### Calculated mean nearest-neighbour distance and maximum zone-centre phonon frequency without LO shift of crystals of space group P3m1

Listed here are 15 crystals of space group P3m1 with their mean nearest-neighbour distance and maximum zone-centre phonon frequency without LO shift, calculated at the MACE-MPA-0 level using MACE 0.3.16.

```json
[
  {"crystal": "SiSnC4", "mean nearest-neighbour distance (Å)": 1.778, "max. phonon at Γ, no LO shift (cm⁻¹)": 1096.1},
  {"crystal": "HfSi4Ge2C3", "mean nearest-neighbour distance (Å)": 2.097, "max. phonon at Γ, no LO shift (cm⁻¹)": 795.1},
  {"crystal": "Nb3Al3C4", "mean nearest-neighbour distance (Å)": 2.130, "max. phonon at Γ, no LO shift (cm⁻¹)": 620.0},
  {"crystal": "Al4SbAsN2", "mean nearest-neighbour distance (Å)": 2.189, "max. phonon at Γ, no LO shift (cm⁻¹)": 612.8},
  {"crystal": "Ta3Nb3CN2", "mean nearest-neighbour distance (Å)": 2.174, "max. phonon at Γ, no LO shift (cm⁻¹)": 565.9},
  {"crystal": "CdCo7O8", "mean nearest-neighbour distance (Å)": 2.010, "max. phonon at Γ, no LO shift (cm⁻¹)": 530.2},
  {"crystal": "LuScO3", "mean nearest-neighbour distance (Å)": 2.156, "max. phonon at Γ, no LO shift (cm⁻¹)": 519.1},
  {"crystal": "TiTa4NbC2N4", "mean nearest-neighbour distance (Å)": 2.206, "max. phonon at Γ, no LO shift (cm⁻¹)": 495.9},
  {"crystal": "ZrTaC", "mean nearest-neighbour distance (Å)": 2.236, "max. phonon at Γ, no LO shift (cm⁻¹)": 436.6},
  {"crystal": "Al3NiPt", "mean nearest-neighbour distance (Å)": 2.483, "max. phonon at Γ, no LO shift (cm⁻¹)": 355.6},
  {"crystal": "Mg3Cu5SeS7", "mean nearest-neighbour distance (Å)": 2.336, "max. phonon at Γ, no LO shift (cm⁻¹)": 347.1},
  {"crystal": "Pt5Rh2Ru7", "mean nearest-neighbour distance (Å)": 2.653, "max. phonon at Γ, no LO shift (cm⁻¹)": 253.7},
  {"crystal": "AlCoAg", "mean nearest-neighbour distance (Å)": 2.539, "max. phonon at Γ, no LO shift (cm⁻¹)": 235.2},
  {"crystal": "Zn5PbSe6", "mean nearest-neighbour distance (Å)": 2.525, "max. phonon at Γ, no LO shift (cm⁻¹)": 216.8},
  {"crystal": "Hg2AsCl", "mean nearest-neighbour distance (Å)": 2.670, "max. phonon at Γ, no LO shift (cm⁻¹)": 186.2}
]
```

At 2.670 Å, the mean nearest-neighbour distance of Hg2AsCl is the largest in the set. The smallest mean nearest-neighbour distance belongs to SiSnC4, with 1.778 Å. Crystals with a higher maximum zone-centre phonon frequency without LO shift mostly have a smaller mean nearest-neighbour distance. Compared with CdCo7O8, Nb3Al3C4 has a higher maximum zone-centre phonon frequency without LO shift, 620.0 cm⁻¹ against 530.2 cm⁻¹. Its mean nearest-neighbour distance, however, is larger: 2.130 Å for Nb3Al3C4 and 2.010 Å for CdCo7O8. Al4SbAsN2 and LuScO3 form another exception. In my results the maximum zone-centre phonon frequency without LO shift of Al4SbAsN2 is 612.8 cm⁻¹ and that of LuScO3 is 519.1 cm⁻¹, making it the higher maximum zone-centre phonon frequency without LO shift of the two. The mean nearest-neighbour distance of Al4SbAsN2, however, is 2.189 Å, which is larger than the 2.156 Å found for LuScO3.